Calculations with PET-OMAD-S in UPET provided the mean nearest-neighbour distances of 7 crystals of space group Pmm2, which are listed in the table below. Unlike the other columns, the mean atomic mass is obtained from the formula rather than from the calculations.

```json
[
  {"crystal": "RbLiTa2O6", "mean atomic mass (u)": 55.03, "mean nearest-neighbour distance (Å)": 2.0281},
  {"crystal": "Ba2TiPbO6", "mean atomic mass (u)": 62.57, "mean nearest-neighbour distance (Å)": 2.1408},
  {"crystal": "SiSnPbC", "mean atomic mass (u)": 91.50, "mean nearest-neighbour distance (Å)": 2.3591},
  {"crystal": "Ta2Nb2TeC2S", "mean atomic mass (u)": 91.42, "mean nearest-neighbour distance (Å)": 2.3750},
  {"crystal": "Si5Ge6Sn", "mean atomic mass (u)": 57.91, "mean nearest-neighbour distance (Å)": 2.4141},
  {"crystal": "TiNbAl4CuRu", "mean atomic mass (u)": 51.66, "mean nearest-neighbour distance (Å)": 2.6171},
  {"crystal": "In3Ag3AuSb", "mean atomic mass (u)": 123.35, "mean nearest-neighbour distance (Å)": 2.8678}
]
```

Of all entries, In3Ag3AuSb shows the largest mean nearest-neighbour distance and RbLiTa2O6 the smallest, with values of 2.8678 Å and 2.0281 Å. The values in the table reveal no clear connection between mean nearest-neighbour distance and mean atomic mass. These calculations leave open whether every crystal listed can be made, and several exist only on paper.